Collected here are the volume per atom and minimum direct gap of 9 crystals that contain oxygen, as obtained from r2SCAN calculations in the unnamed plane-wave code.

| crystal | volume per atom (Å³) | minimum direct gap (eV) |
|---|---|---|
| ZrSiO4 (I4_1/a) | 9.9 | 4.8 |
| Zr3TiO8 (I4/mmm) | 10.6 | 2.1 |
| Zn4SiSnO8 (F-43m) | 10.6 | 2.1 |
| Sc3AlO6 (R3) | 10.8 | 5.0 |
| InNi2SbO6 (R3) | 11.0 | 1.4 |
| ZrTiZn2O6 (C2/m) | 12.4 | 2.9 |
| BaSrTiSnO6 (Pmm2) | 13.1 | 3.5 |
| TaBiO4 (Pbcn) | 14.2 | 3.5 |
| Ba2SrZr3O9 (P4/mmm) | 14.7 | 4.0 |

Among these crystals, the largest minimum direct gap belongs to Sc3AlO6 (5.0 eV) and the smallest minimum direct gap to InNi2SbO6 (1.4 eV). Within this set, the minimum direct gap and the volume per atom do not follow each other in any clear way.